We calculated distance to the site's neighbours, maximum gap near the Fermi level and change in volume per atom for 13 point defects in crystals that contain gallium. All values come from PBEsol calculations carried out in VASP.

```json
[
  {"crystal": "GaN", "crystal structure": "zinc blende", "defect": "Ge-doped, cell of 32 atoms", "mean distance to neighbours (Å)": 1.90, "max. gap near the Fermi level (eV)": 1.60, "change in volume (%)": 1.02},
  {"crystal": "Ga2O3", "crystal structure": "C2/m", "defect": "Al-doped, cell of 30 atoms", "mean distance to neighbours (Å)": 1.78, "max. gap near the Fermi level (eV)": 2.38, "change in volume (%)": -0.75},
  {"crystal": "Al5GaAs2P4", "crystal structure": "Cm", "defect": "12.5% C", "mean distance to neighbours (Å)": 2.00, "max. gap near the Fermi level (eV)": 1.26, "change in volume (%)": -4.46},
  {"crystal": "GaP", "crystal structure": "I-4m2", "defect": "12.5% Sn, +2.4% biaxial strain in the (001) plane", "mean distance to neighbours (Å)": 2.52, "max. gap near the Fermi level (eV)": 0.77, "change in volume (%)": 1.50},
  {"crystal": "Al4GaAs5", "crystal structure": "Cm", "defect": "25% Cd", "mean distance to neighbours (Å)": 2.61, "max. gap near the Fermi level (eV)": 0.89, "change in volume (%)": 3.41},
  {"crystal": "Ga4As3P", "crystal structure": "R3m", "defect": "25% Zn", "mean distance to neighbours (Å)": 2.43, "max. gap near the Fermi level (eV)": 0.32, "change in volume (%)": -1.02},
  {"crystal": "Ga4As2PN", "crystal structure": "I-4", "defect": "C-doped, cell of 32 atoms", "mean distance to neighbours (Å)": 1.99, "max. gap near the Fermi level (eV)": 0.45, "change in volume (%)": 0.35},
  {"crystal": "Al2Ga2InAs5", "crystal structure": "R3m", "defect": "Mg-doped, cell of 30 atoms", "mean distance to neighbours (Å)": 2.56, "max. gap near the Fermi level (eV)": 0.26, "change in volume (%)": 0.90},
  {"crystal": "Y2ScGaN4", "crystal structure": "R-3m", "defect": "Al-doped, cell of 32 atoms", "mean distance to neighbours (Å)": 2.20, "max. gap near the Fermi level (eV)": 0.69, "change in volume (%)": -0.67},
  {"crystal": "GaInO3", "crystal structure": "R32", "defect": "N-doped, cell of 40 atoms", "mean distance to neighbours (Å)": 1.98, "max. gap near the Fermi level (eV)": 0.53, "change in volume (%)": 0.41},
  {"crystal": "ScGaN2", "crystal structure": "R-3m", "defect": "14.3% Ca", "mean distance to neighbours (Å)": 2.32, "max. gap near the Fermi level (eV)": 1.54, "change in volume (%)": 1.77},
  {"crystal": "Al3GaSb3As", "crystal structure": "R3m", "defect": "Hg-doped, cell of 32 atoms", "mean distance to neighbours (Å)": 2.72, "max. gap near the Fermi level (eV)": 0.26, "change in volume (%)": 0.85},
  {"crystal": "ZnGa2O4", "crystal structure": "spinel", "defect": "Al-doped, cell of 28 atoms", "mean distance to neighbours (Å)": 1.84, "max. gap near the Fermi level (eV)": 2.31, "change in volume (%)": 0.61}
]
```

On the whole, distance to the site's neighbours and maximum gap near the Fermi level move in opposite directions here: where the distance to the site's neighbours is larger, the maximum gap near the Fermi level is mostly smaller. A departure from this pattern is seen for Al4GaAs5 with 25% Cd and C-doped Ga4As2PN. Their distances to the site's neighbours are 2.61 Å and 1.99 Å, so Al4GaAs5 with 25% Cd has the larger distance to the site's neighbours, but the maximum gaps near the Fermi level are 0.89 eV and 0.45 eV, so the maximum gap near the Fermi level of Al4GaAs5 with 25% Cd is larger. The comparison of ScGaN2 with 14.3% Ca with N-doped GaInO3 also runs against the tendency. The distance to the site's neighbours of ScGaN2 with 14.3% Ca is larger (2.32 Å versus 1.98 Å), but its maximum gap near the Fermi level is larger (1.54 eV versus 0.53 eV). Among the 3 crystals that contain oxygen, the maximum gap near the Fermi level averages 1.74 eV. For the remaining crystals, the average is 0.80 eV.